The table below lists 15 single layers. For each crystal it gives the ionisation energy, minimum direct gap and effective hole mass. All values were calculated with PBE+D3(BJ) in VASP 6.6.1.

```
crystal	ionisation energy (eV)	minimum direct gap (eV)	hole mass (mₑ)
Ga2InSe2S	5.88	2.04	2.56
AlAgCl4	6.36	3.37	2.27
SbAsI6	5.99	2.14	1.12
CdI2	6.27	2.66	0.75
MoSe2	5.28	1.56	0.66
MoS2	5.89	1.79	0.58
WMo3S8	5.84	1.79	0.54
HfS3	5.88	1.15	0.47
GeP	5.59	1.75	0.41
GeSn3Se8	5.84	0.53	0.34
HfSn2Se6	5.81	0.85	0.28
HfSnSe4	5.76	1.05	0.27
Hf2TiS6	6.13	0.58	0.22
ZrHf2Ti2S10	6.11	0.95	0.21
ZrHf3Se7S	5.57	0.49	0.18
```

Which crystal has the largest effective hole mass? The answer is Ga2InSe2S, with 2.56 mₑ. The smallest effective hole mass is found for ZrHf3Se7S, with 0.18 mₑ. The minimum direct gap and the effective hole mass tend to move together. Where the minimum direct gap is larger, the effective hole mass is usually larger too. A few crystals may not follow this. The trend has exceptions, and ZrHf2Ti2S10 and GeSn3Se8 are one example. ZrHf2Ti2S10 has a larger minimum direct gap than GeSn3Se8 (0.95 eV versus 0.53 eV). Still, the effective hole mass of ZrHf2Ti2S10 is smaller (0.21 mₑ versus 0.34 mₑ). Likewise, CdI2 and Ga2InSe2S do not fit the tendency. The minimum direct gap of CdI2, 2.66 eV, is larger than the 2.04 eV of Ga2InSe2S. Even so, CdI2 has the smaller effective hole mass. Its value is 0.75 mₑ, while Ga2InSe2S has 2.56 mₑ. The table contains 6 crystals that contain hafnium. For these, the mean effective hole mass comes to 0.27 mₑ. For all others it comes to 1.03 mₑ.